## Band gaps for a set of crystals of space group Cm

The band gaps listed here for 11 crystals of space group Cm are calculated values. We obtained them with rVV10 in VASP. All crystal structures were first relaxed with PBE, and the calculations were then done on those structures. The mean atomic mass in the table is not a result of the calculations. It follows directly from the formula.

```
crystal	mean atomic mass (u)	band gap (eV)
SiGe3	61.49	0.2
Ge2Sb2Te5	114.09	0.0
ZnCdGe2O4	48.38	1.0
AlGa3O6	33.21	2.3
Mg2ZnCdO4	36.30	1.2
Ge2Sb2S5	61.01	0.4
ZrTi3O8	30.23	2.8
Sc2AlGaIn2N6	41.69	1.6
Al3InO6	29.18	3.0
Ti7NiSi8	38.65	0.0
ScAl2GaIn2N6	40.19	1.6
```

As a rule, the mean atomic mass is lower where the band gap is larger. This is a tendency, not a strict law. ZnCdGe2O4 and Ti7NiSi8 are an example where the tendency fails: the band gap of ZnCdGe2O4 is larger (1.0 eV against 0.0 eV), and still its mean atomic mass, 48.38 u, is higher than the 38.65 u found for Ti7NiSi8. On average, the band gap is 2.1 eV for the 5 crystals that contain oxygen, and 0.6 eV for the rest.